## Crystals of space group Imm2 that contain oxygen: net spin moment per atom and band gap on the k-point mesh

The net spin moment per atom and band gap on the k-point mesh in this table were calculated for 10 crystals of space group Imm2 that contain oxygen with r2SCAN. The calculations were run in VASP 6.6.1. Before these calculations, the structures were relaxed with PBE+U. Zero stands for any gap under 0.1 eV. Unlike the other columns, the mean atomic mass comes from the formula alone and not from the calculations.

```
crystal     net moment per atom (μB)  gap on the k-point mesh (eV)  mean atomic mass (u)
LiMn3Ni2O8                     1.000                          0.00                 29.80
BaCr4CdO8                      0.856                          0.12                 41.84
SrCaV4O8                       0.571                          0.22                 32.82
CsMnAlO4                       0.428                          0.00                 39.83
MgCr4FeO8                      0.286                          0.61                 29.72
BaAl4NiO8                      0.143                          1.30                 30.85
CsHfCoO4                       0.000                          0.69                 62.05
CsZrFeO4                       0.000                          2.89                 49.14
CsVGaO4                        0.000                          0.51                 45.37
TaNbFe2O8                      0.000                          1.66                 42.79
```

The net spin moment per atom and the band gap on the k-point mesh tend to move in opposite directions: a larger net spin moment per atom usually comes with a smaller band gap on the k-point mesh. Not every pair follows the pattern. For BaAl4NiO8 and CsVGaO4, the net spin moments per atom are 0.143 μB and 0.000 μB, so BaAl4NiO8 has the larger net spin moment per atom, yet the band gaps on the k-point mesh are 1.30 eV and 0.51 eV, and the band gap on the k-point mesh of BaAl4NiO8 is the larger one. For the 4 crystals in the table that contain caesium, the mean net spin moment per atom comes to 0.107 μB. The remaining crystals have a mean of 0.476 μB.